Calculated longitudinal speed of sound and mean nearest-neighbour distance for crystals that contain indium

For 17 crystals that contain indium, longitudinal speed of sound and mean nearest-neighbour distance were calculated with GFN1-xTB in tblite. The table sums up what came out.

| crystal | structure | longitudinal speed of sound (km/s) | mean nearest-neighbour distance (Å) |
|---|---|---|---|
| Ga4InAs2P3 | Cm | 5.0 | 2.4441 |
| InP | zinc blende | 4.8 | 2.5872 |
| In2AsP | Ima2 | 4.1 | 2.5911 |
| In4SbP3 | I-42m | 4.2 | 2.6086 |
| Al3Ga2InAs4P2 | P1 | 4.5 | 2.4068 |
| AlGa3In2P6 | Pm | 5.5 | 2.4305 |
| Al2InP3 | I-4m2 | 6.0 | 2.4353 |
| Ga2InP3 | Imm2 | 5.4 | 2.4393 |
| Ga2In3P5 | Imm2 | 5.1 | 2.4700 |
| In3AsP2 | Cmc2_1 | 4.3 | 2.5893 |
| Al3Ga2InP6 | P31m | 6.1 | 2.4181 |
| AlGa2In2P5 | C222 | 5.5 | 2.4393 |
| Ga3InP4 | P-43m | 5.4 | 2.4501 |
| Ga2InAsP2 | Cc | 4.9 | 2.4449 |
| In8As5P3 | P2 | 3.9 | 2.5985 |
| In2AsP | F-43m | 4.0 | 2.5929 |
| InB3P4 | I-42m | 7.4 | 2.0914 |

Of all the crystals listed, InB3P4 has the highest longitudinal speed of sound (7.4 km/s) and In8As5P3 the lowest (3.9 km/s). Sorting by longitudinal speed of sound mostly sorts by mean nearest-neighbour distance in reverse: crystals with a higher longitudinal speed of sound generally show a smaller mean nearest-neighbour distance. Ga3InP4 goes against this: its longitudinal speed of sound is higher than that of Al3Ga2InAs4P2 (5.4 km/s against 4.5 km/s), yet its mean nearest-neighbour distance is larger (2.4501 Å against 2.4068 Å). If we split the table, the 7 crystals that contain arsenic come to 4.4 km/s on average for longitudinal speed of sound, and the remaining ones to 5.5 km/s.